**Band gap and volume per atom of crystals that contain caesium**

For 7 crystals that contain caesium, band gap and volume per atom were calculated with BLYP+D3 using SIESTA 5.4.2. The results are tabulated below.

```
crystal,band gap (eV),volume per atom (Å³)
CsPbI3 (cubic perovskite),1.41,50.835
Cs3SnPb2I9 (P-3m1),1.09,50.293
Cs3Sn2PbI9 (P-3m1),0.80,49.710
CsSnI3 (cubic perovskite),0.52,49.156
Cs2Rb2Br2O (I4/mmm),0.21,42.015
Cs2Au2I3Cl3 (Fmm2),0.40,39.993
CsRbMg2I3Br3 (P-6m2),3.32,38.497
```

The band gap is largest for CsRbMg2I3Br3, at 3.32 eV, and smallest for Cs2Rb2Br2O, at 0.21 eV. No clear link between the band gap and the volume per atom appears here.